The table lists the defect formation energy and outward shift of the neighbours of 6 point defects in crystals that contain aluminium, calculated with rVV10 in the unnamed code.

```
crystal        crystal structure                                            defect  defect formation energy (eV)  mean outward shift of neighbours (Å)
AlGa2Te3                    C2/m       Te vacancy (next to 3 Ga), cell of 35 atoms                           2.2                                -0.172
Al3Ga5Se4S4                 P3m1  Ga-on-S antisite (site 2 of 4), cell of 48 atoms                           3.1                                 0.141
AlGa7Se5S3                  P3m1  S-on-Se antisite (site 5 of 5), cell of 48 atoms                          -0.4                                -0.056
Al4TeSeS2                   P3m1                S-on-Te antisite, cell of 72 atoms                          -1.9                                -0.095
Li3AlGa2Se3S3                 Cm        Li vacancy (site 2 of 2), cell of 35 atoms                           2.5                                 0.035
AlB5N6                        Cm         B vacancy (site 5 of 5), cell of 35 atoms                           8.9                                 0.138
```

For most crystals, the larger the outward shift of the neighbours, the higher the defect formation energy. The trend does not always hold. The Ga-on-S antisite in Al3Ga5Se4S4 has a larger outward shift of the neighbours than the B vacancy in AlB5N6 (0.141 Å against 0.138 Å), yet its defect formation energy is lower: 3.1 eV compared with 8.9 eV. No crystal in the table exceeds the outward shift of the neighbours of the Ga-on-S antisite in Al3Ga5Se4S4, 0.141 Å, and none falls below that of the Te vacancy in AlGa2Te3, -0.172 Å.

Defect energies are given for neutral defects, with atoms exchanged with the pure elements.